# Calculated mean nearest-neighbour distance and maximum zone-centre phonon frequency without LO shift of crystals that contain nickel

The table lists the mean nearest-neighbour distance and maximum zone-centre phonon frequency without LO shift of 13 crystals that contain nickel, calculated with HSE06 in the unnamed plane-wave code. The mean atomic mass is included for reference. It is derived from the formula rather than from the calculations.

| crystal | mean nearest-neighbour distance (Å) | max. phonon at Γ, no LO shift (cm⁻¹) | mean atomic mass (u) |
|---|---|---|---|
| AlNi4Ge3 (Im-3m) | 2.5099 | 288.0 | 59.96 |
| Al2NiRh (Heusler) | 2.5361 | 334.3 | 53.89 |
| Ni3Sn4 (C2/m) | 2.5734 | 245.1 | 92.99 |
| AlNi (CsCl type) | 2.4802 | 291.5 | 42.84 |
| Al3Ni2Ru (P-3m1) | 2.4997 | 365.2 | 49.90 |
| NiSn (CsCl type) | 2.7371 | 124.4 | 88.70 |
| NiAgO2 (R-3m) | 1.9894 | 595.0 | 49.64 |
| NiCuO2 (R-3m) | 1.8439 | 670.1 | 38.56 |
| CoNi3 (Cu3Au type) | 2.5013 | 297.3 | 58.75 |
| SrNiGe3 (I4mm) | 2.5434 | 234.3 | 72.84 |
| NiAuO2 (R-3m) | 1.9913 | 609.3 | 71.92 |
| CoNiO2 (R-3m) | 1.8326 | 786.8 | 37.41 |
| NiAuPdSn (P3m1) | 2.5207 | 255.4 | 120.20 |

Among these crystals, CoNiO2 has the highest maximum zone-centre phonon frequency without LO shift (786.8 cm⁻¹) and NiSn the lowest maximum zone-centre phonon frequency without LO shift (124.4 cm⁻¹). A higher maximum zone-centre phonon frequency without LO shift is, for most entries, accompanied by a smaller mean nearest-neighbour distance. This does not apply to every pair. Al2NiRh has a higher maximum zone-centre phonon frequency without LO shift than AlNi4Ge3 (334.3 cm⁻¹ and 288.0 cm⁻¹) and nevertheless a larger mean nearest-neighbour distance (2.5361 Å and 2.5099 Å).